**Crystals that contain lithium, computed mean nearest-neighbour distance and minimum direct gap**

This table covers 9 crystals that contain lithium. The columns give mean nearest-neighbour distance and minimum direct gap, calculated with PBE+D4 in VASP. No calculation is needed for the mean atomic mass. The formula gives it.

| crystal | structure | mean atomic mass (u) | mean nearest-neighbour distance (Å) | minimum direct gap (eV) |
|---|---|---|---|---|
| LiAlO2 | R-3m | 16.5 | 1.96 | 6.568 |
| Li2MgO2 | P-3m1 | 14.0 | 1.96 | 4.998 |
| LiHO | P4/nmm | 8.0 | 1.30 | 4.212 |
| Li6Br3N | Fm-3m | 29.5 | 2.21 | 2.402 |
| Li3N | P6_3/mmc | 8.7 | 2.04 | 2.205 |
| LiAgBrCl | P3m1 | 57.5 | 2.53 | 2.118 |
| NaLi2Sb | Heusler | 39.7 | 2.93 | 1.783 |
| RbLi2Sb | Heusler | 55.3 | 3.18 | 1.531 |
| CsLi2Sb | Heusler | 67.1 | 3.30 | 1.151 |

Crystals with a larger minimum direct gap mostly have a smaller mean nearest-neighbour distance. LiAlO2 and LiHO break the trend. The minimum direct gap is larger for LiAlO2 (6.568 eV) than for LiHO (4.212 eV). The mean nearest-neighbour distance is larger for LiAlO2 (1.96 Å) than for LiHO (1.30 Å). CsLi2Sb has the largest mean nearest-neighbour distance in the table, 3.30 Å. The smallest mean nearest-neighbour distance belongs to LiHO, with 1.30 Å.